Comparing films that contain carbon by mean nearest-neighbour distance and work function

The table below lists the mean nearest-neighbour distance and work function of 14 films that contain carbon, all calculated with PBE in GPAW.

| crystal | crystal structure | film | mean nearest-neighbour distance (Å) | work function (eV) |
|---|---|---|---|---|
| SiSn2C(11-20) | P3m1 | 5.9 Å | 2.284 | 4.72 |
| Si2Ge2SnC(010) | Imm2 | 5.8 Å | 2.255 | 4.84 |
| HfTaC2(110) | P4/mmm | 9.1 Å | 2.206 | 3.42 |
| NbC(001) | – | 11 Å, Nb at the surface | 2.183 | 3.65 |
| ZrNbC2(11-20) | R-3m | 9.7 Å | 2.176 | 3.47 |
| Ta2C(10-10) | – | 8 Å, Ta at the surface | 2.153 | 3.72 |
| Hf2VC3(100) | C2/m | 13.5 Å | 2.151 | 3.95 |
| ZrHf2C3(10-10) | P-3m1 | 5.7 Å | 2.142 | 4.01 |
| NbVC(11-20) | P3m1 | 7.6 Å | 2.031 | 3.41 |
| Ge3C(11-20) | P3m1 | 3.6 Å | 2.029 | 4.32 |
| Ti3CN2(10-10) | P-3m1 | 10.5 Å | 2.024 | 3.86 |
| NbVC2(10-10) | R-3m | 4.4 Å | 2.008 | 4.39 |
| V2CN(110) | P4/mmm | 4.1 Å | 1.999 | 3.71 |
| WSiC2(11-20) | P3m1 | 7.8 Å | 1.902 | 4.55 |

A quick scan shows that the mean nearest-neighbour distance ranges from 1.902 Å for WSiC2(11-20) up to 2.284 Å for SiSn2C(11-20). In this set of crystals, the work function does not tell us much about the mean nearest-neighbour distance. The two show no clear connection.